Listed below are 9 crystals that contain zirconium together with their density and Poisson's ratio, as calculated with rigid-ion Morse using LAMMPS.

| crystal | density (g/cm³) | Poisson's ratio |
|---|---|---|
| ZrSn3O8 (R-3) | 7.088 | 0.27 |
| BaSrZrSnO6 (P4/mmm) | 6.213 | 0.26 |
| ZrO2 (fluorite) | 6.196 | 0.27 |
| ZrGe3O8 (Cmmm) | 5.914 | 0.27 |
| BaSrZr2O6 (I-42m) | 5.757 | 0.24 |
| Zr3GeO8 (C2/m) | 5.514 | 0.30 |
| ZrTiSiSnO8 (P-1) | 5.285 | 0.29 |
| ZrO2 (I4_1/amd) | 4.787 | 0.35 |
| Mg2ZrTiO6 (P4/mmm) | 3.719 | 0.28 |

The Poisson's ratio ranges from 0.24 for BaSrZr2O6 to 0.35 for ZrO2 (I4_1/amd). The Poisson's ratio and the density tend to move in opposite directions: where the Poisson's ratio is higher, the density is mostly lower. The comparison of ZrSn3O8 with BaSrZr2O6 departs from the trend: the Poisson's ratio is 0.27 for ZrSn3O8 and 0.24 for BaSrZr2O6, but the density is 7.088 g/cm³ and 5.757 g/cm³, so ZrSn3O8 has the higher value. Not all of these crystals are necessarily accessible in practice. The calculations do not address this, and some exist only on paper.